# Band gaps for a set of crystals of space group I-4m2 that contain tellurium

For 6 crystals of space group I-4m2 that contain tellurium, the band gaps were calculated with LDA, using Quantum ESPRESSO, and the results are collected in the following table. The structures used here are those obtained from a previous relaxation with PBEsol. The column of mean atomic mass is obtained from the formula of each crystal rather than from the calculations.

| crystal | band gap (eV) | mean atomic mass (u) |
|---|---|---|
| InGeSbTe4 | 0.0 | 117 |
| Zn3Te2Se | 0.9 | 88 |
| MgScTe2I | 0.7 | 90 |
| Cd3Hg2Te5 | 0.0 | 138 |
| Cd5TeSe2S2 | 0.3 | 91 |
| YGeSbTe4 | 0.0 | 113 |

Although the mean atomic mass of MgScTe2I (90 u) is close to that of Cd5TeSe2S2 (91 u), their band gap differs markedly: 0.7 eV against 0.3 eV. The table shows a broad inverse tendency: where the mean atomic mass is higher, the band gap is usually smaller.

Measured band gaps are usually larger than those obtained with LDA. Whether all of these crystals can actually be made is not something calculations of this kind reveal, and several exist only on paper.